Elemental crystals: density of states near the Fermi level, mean nearest-neighbour distance and basal-plane Drude plasma energy

Below are the density of states near the Fermi level, mean nearest-neighbour distance and basal-plane Drude plasma energy of 8 elemental crystals. None of these numbers are measured. They come from PW91 calculations done in VASP 6.6.1.

| crystal | DOS within 0.2 eV of the Fermi level (states/eV per atom) | mean nearest-neighbour distance (Å) | basal-plane Drude plasma energy (eV) |
|---|---|---|---|
| Be (hcp) | 0.056 | 2.210 | 6.074 |
| Si (I4_1/amd) | 0.358 | 2.509 | 10.338 |
| Sn (I4_1/amd) | 0.501 | 3.075 | 9.205 |
| Al (I4_1/amd) | 0.502 | 2.736 | 11.907 |
| Hf (hcp) | 0.809 | 3.130 | 4.091 |
| Zr (hcp) | 1.030 | 3.192 | 3.808 |
| Ti (hcp) | 1.105 | 2.870 | 3.807 |
| Sc (hcp) | 1.989 | 3.205 | 3.129 |

The highest basal-plane Drude plasma energy in the table belongs to Al (11.907 eV), and the lowest to Sc (3.129 eV). On the whole, the basal-plane Drude plasma energy goes down as the density of states near the Fermi level goes up: where the density of states near the Fermi level is higher, the basal-plane Drude plasma energy is usually lower. Al and Be are a case where the trend breaks. Although Al has the higher density of states near the Fermi level, at 0.502 states/eV per atom versus 0.056 states/eV per atom, its basal-plane Drude plasma energy is higher, at 11.907 eV versus 6.074 eV.